### Point defects in crystals that contain hafnium: density of states near the Fermi level and substitution energy

For 17 point defects in crystals that contain hafnium, we calculated density of states near the Fermi level and substitution energy with PBE+D3(BJ) in GPAW. The results are in the table.

| crystal | crystal structure | defect | DOS within 0.4 eV of the Fermi level (states/eV per atom) | substitution energy (eV) |
|---|---|---|---|---|
| HfTiSn2S8 | Cm | Sb-doped, cell of 24 atoms | 0.14 | 0.4 |
| HfSnSe4 | P2/m | As-doped, cell of 24 atoms | 0.20 | 1.6 |
| ZrHf2TeSe5 | P3m1 | Sb-doped, cell of 36 atoms | 0.21 | 1.3 |
| Hf2Te2SeS | P3m1 | Zr-doped, cell of 36 atoms | 0.23 | -0.2 |
| HfSiTe | P4/nmm | Br-doped, cell of 24 atoms | 0.23 | -0.5 |
| Hf2TeSe3 | P3m1 | Sb-doped, cell of 24 atoms | 0.26 | 2.4 |
| HfTeS | P3m1 | Cl-doped, cell of 27 atoms | 0.26 | 0.3 |
| HfTeSe | P3m1 | Sb-doped, cell of 27 atoms | 0.27 | 2.1 |
| ZrHfTiSe6 | P3m1 | Nb-doped, cell of 36 atoms | 0.28 | 1.7 |
| ZrHfTe3Se | P3m1 | As-doped, cell of 36 atoms | 0.30 | 0.8 |
| HfSnTe2S2 | P3m1 | Bi-doped, −0.5% biaxial strain in the (0001) plane, cell of 24 atoms | 0.30 | 0.4 |
| HfTe2 | CdI2 type | In-doped, cell of 27 atoms | 0.31 | 2.6 |
| HfTiSe3S | P3m1 | Sb-doped, cell of 24 atoms | 0.31 | 1.8 |
| Hf3Ta2Se4S6 | P3m1 | Bi-doped, cell of 45 atoms | 0.37 | 2.5 |
| Hf3ReS8 | P-6m2 | In-doped, cell of 36 atoms | 0.37 | 3.9 |
| HfTiTe2Se2 | P2/m | Bi-doped, cell of 24 atoms | 0.45 | 2.2 |
| HfTaSe4 | P-6m2 | As-doped, cell of 24 atoms | 0.53 | 2.1 |

Where the substitution energy is higher, the density of states near the Fermi level is usually higher too. Compare As-doped HfSnSe4 and Cl-doped HfTeS. As-doped HfSnSe4 has a higher substitution energy (1.6 eV, against 0.3 eV for Cl-doped HfTeS), but a lower density of states near the Fermi level (0.20 states/eV per atom, against 0.26 states/eV per atom).

A further case is In-doped HfTe2 against As-doped HfTaSe4. With 2.6 eV, In-doped HfTe2's substitution energy is higher than the 2.1 eV of As-doped HfTaSe4. Even so, In-doped HfTe2's density of states near the Fermi level of 0.31 states/eV per atom is lower than the 0.53 states/eV per atom of As-doped HfTaSe4. In density of states near the Fermi level, Sb-doped HfTiSn2S8 sits at the bottom with 0.14 states/eV per atom. As-doped HfTaSe4 sits at the top with 0.53 states/eV per atom. The mean density of states near the Fermi level is 0.21 states/eV per atom for the 3 crystals that contain tin and 0.31 states/eV per atom for the rest. Defect energies are for neutral defects, with atoms exchanged with the pure elements.